## Computed Fermi velocity and density of states near the Fermi level of crystals of two elements

The following table gives the Fermi velocity and density of states near the Fermi level of 15 crystals of two elements. The values are results of r2SCAN calculations carried out in Quantum ESPRESSO. Before these calculations, all structures were relaxed with LDA. Unlike the other quantities, the mean atomic mass requires no calculation beyond the formula.

```
crystal,mean atomic mass (u),mean Fermi velocity (×10⁵ m/s),DOS within 0.2 eV of the Fermi level (states/eV per atom)
HfRu (CsCl type),139.8,7.77,0.20
Ag3Au (Cmmm),130.1,12.77,0.26
TiN (rock salt),30.9,7.85,0.38
BeAl (CsCl type),18.0,14.35,0.30
TaRu (CsCl type),141.0,3.47,1.39
WS3 (ReO3 type),70.0,5.68,0.60
ZrRu (CsCl type),96.1,7.46,0.25
CoSi2 (fluorite),38.4,8.18,0.31
NbRu (CsCl type),97.0,3.54,1.39
BeAl (WC type),18.0,12.14,0.37
WN (WC type),98.9,7.49,0.47
ZnAg3 (Cmmm),97.2,12.27,0.22
AlRu (CsCl type),64.0,6.07,0.72
WN (NiAs type),98.9,8.29,0.39
WP (WC type),107.4,7.03,0.36
```

Sorting the table by Fermi velocity shows the density of states near the Fermi level decreasing for the most part. The tendency fails for BeAl (WC type) relative to ZrRu: the Fermi velocity is higher for BeAl (WC type) (12.14 ×10⁵ m/s, as against 7.46 ×10⁵ m/s), whereas the density of states near the Fermi level is higher (0.37 states/eV per atom, as against 0.25 states/eV per atom). Of the crystals in the table, BeAl (CsCl type) has the highest Fermi velocity, at 14.35 ×10⁵ m/s, and TaRu the lowest, at 3.47 ×10⁵ m/s.